# Data set: density, formation energy and volume per atom of crystals of two elements

The table below collects the density, formation energy and volume per atom for 11 crystals of two elements. Every value comes from a PET-OMAD-S calculation carried out in UPET 0.3.1.

```
crystal,structure,density (g/cm³),formation energy (eV/atom),volume per atom (Å³)
Si3As4,P6_3/m,3.72,0.211,24.493
LaMg,CsCl type,4.51,-0.138,30.041
Ge5Sn3,P-43m,5.51,0.040,27.072
Ge2Pb,P3m1,6.95,0.199,28.053
Nb4N5,I4/m,7.37,-1.247,11.051
Ga2Pd,antifluorite,7.95,-0.455,17.116
RuSi,Pnma,8.11,-0.653,13.225
Mo3Ge,Pm-3n,10.14,-0.209,14.755
WMo3,Pmma,12.69,-0.003,15.429
V3Pt4,I4/mmm,15.49,-0.430,14.287
Ag2Au3,Immm,15.94,-0.030,16.808
```

As a rule, though not without exceptions, the crystals whose formation energy is higher are also those whose volume per atom is larger. One departure from this trend is Si3As4: its formation energy of 0.211 eV/atom is higher than that of LaMg (-0.138 eV/atom), yet its volume per atom, 24.493 Å³, is smaller than the 30.041 Å³ of LaMg. In addition, the data set shows Mo3Ge with a higher formation energy than Ga2Pd (-0.209 eV/atom and -0.455 eV/atom, respectively), and Mo3Ge still ends up with a smaller volume per atom, 14.755 Å³ as opposed to 17.116 Å³.